### Maximum atomic spin moment and degree of spin polarisation near the Fermi level calculated for crystals that contain phosphorus

We calculated the maximum atomic spin moment and degree of spin polarisation near the Fermi level of 6 crystals that contain phosphorus with r2SCAN, using VASP 6.6.1, and collect the results in the table below. The structures entering the calculations were taken from an earlier relaxation with rev-vdW-DF2.

```
crystal  structure  max. spin moment of an atom (μB)  degree of spin polarisation (%)
CrPTe3        C2/m                              3.18                            14.72
CrPI         P-6m2                              3.82                            99.98
InFePBr       P4mm                              2.53                            14.15
Mn2PI         P3m1                              4.34                            73.25
CrPS3         C2/m                              3.11                            37.48
CrPSe3        C2/m                              3.03                             4.66
```

- Among the crystals considered, Mn2PI has the largest maximum atomic spin moment (4.34 μB), whereas InFePBr has the smallest maximum atomic spin moment (2.53 μB).
- In general, the degree of spin polarisation near the Fermi level increases with the maximum atomic spin moment, so that a larger maximum atomic spin moment mostly goes along with a higher degree of spin polarisation near the Fermi level.
- Comparing CrPTe3 and CrPS3 shows a deviation from this behaviour, since CrPTe3 combines a larger maximum atomic spin moment (3.18 μB against 3.11 μB) with a degree of spin polarisation near the Fermi level that is lower (14.72 % against 37.48 %).